Calculated lattice parameter a and formation energy of crystals of space group Pm-3m that contain hydrogen

The table lists the lattice parameter a and formation energy of 6 crystals of space group Pm-3m that contain hydrogen, calculated with PET-MAD-S 1.6 in UPET 0.3.1.

| crystal | a (Å) | formation energy (eV/atom) |
|---|---|---|
| Mg3BiH3 | 5.3362 | 0.3457 |
| Mg3SbH3 | 5.2476 | 0.2168 |
| Mg3AsH3 | 4.9306 | -0.0764 |
| Na4H3F | 4.7020 | -0.9451 |
| Na4HF3 | 4.6201 | -2.2992 |
| Mg3H3N | 4.1742 | -0.5357 |

No crystal here exceeds Mg3BiH3 in lattice parameter a, and none falls below Mg3H3N. As a tendency, the lattice parameter a is larger in those crystals whose formation energy is higher. Mg3H3N and Na4H3F depart from this pattern. The formation energy is higher for Mg3H3N (-0.5357 eV/atom) than for Na4H3F (-0.9451 eV/atom), yet the lattice parameter a of Mg3H3N, at 4.1742 Å, is smaller than the 4.7020 Å found for Na4H3F. Along Mg3AsH3 4.9306 Å, Mg3SbH3 5.2476 Å, Mg3BiH3 5.3362 Å, where a single element moves down its group, the lattice parameter a grows at every step.